**Table of band gaps, crystals that contain hafnium**

Calculated values of band gaps for 6 crystals that contain hafnium follow. Method: PBE. Program: GPAW. The structures used here were first relaxed with PBEsol. The mean atomic mass requires no calculation beyond the formula.

```
crystal,structure,mean atomic mass (u),band gap (eV)
HfSi2PbO8,I-4m2,47,1.5
ZrHfGe2O6,R3m,51,3.6
Sr2HfSnO6,Fm-3m,57,4.1
HfTa2SnS4,P-6m2,98,0.0
HfTa3Se8,I-42m,113,0.0
HfCu,CsCl type,121,0.0
```

Where the mean atomic mass is higher, the band gap is usually smaller. Compare Sr2HfSnO6 and HfSi2PbO8: mean atomic mass 57 u against 47 u, band gap 4.1 eV against 1.5 eV. Despite the higher mean atomic mass, Sr2HfSnO6 has the larger band gap. The mean band gap is 3.1 eV among the 3 crystals that contain oxygen and 0.0 eV among the others.

Expect band gaps from PBE to be smaller than measured gaps as a rule.